This table collects calculated maximum atomic spin moments for 11 crystals of two elements, obtained with r2SCAN as implemented in the unnamed plane-wave code. The crystal structures were relaxed with PBE before these calculations. From the formula alone follows the mean atomic mass, so this column is not a calculated result.

| crystal | structure | max. spin moment of an atom (μB) | mean atomic mass (u) |
|---|---|---|---|
| Ni3Pt | Cu3Au type | 0.930 | 92.79 |
| FeGe | P2_13 | 2.051 | 64.24 |
| Co2Cu3 | R-3m | 1.958 | 61.70 |
| Co2Cu | I4/mmm | 1.891 | 60.47 |
| MnCo3 | P4/mmm | 2.884 | 57.93 |
| FeCo | C2/m | 2.958 | 57.39 |
| Fe11Ni | P-6m2 | 2.795 | 56.08 |
| MnFe6 | C2/m | 3.063 | 55.72 |
| MoO2 | rutile | 1.190 | 42.65 |
| Fe3C2 | Pnma | 2.252 | 38.31 |
| V5O12 | C2 | 0.731 | 26.28 |

For maximum atomic spin moment, the extremes are MnFe6 with 3.063 μB and V5O12 with 0.731 μB. No clear connection between maximum atomic spin moment and mean atomic mass appears in these data. Split by whether they contain iron, the crystals give mean values of maximum atomic spin moment of 2.624 μB for the 5 that do and 1.597 μB for those that do not.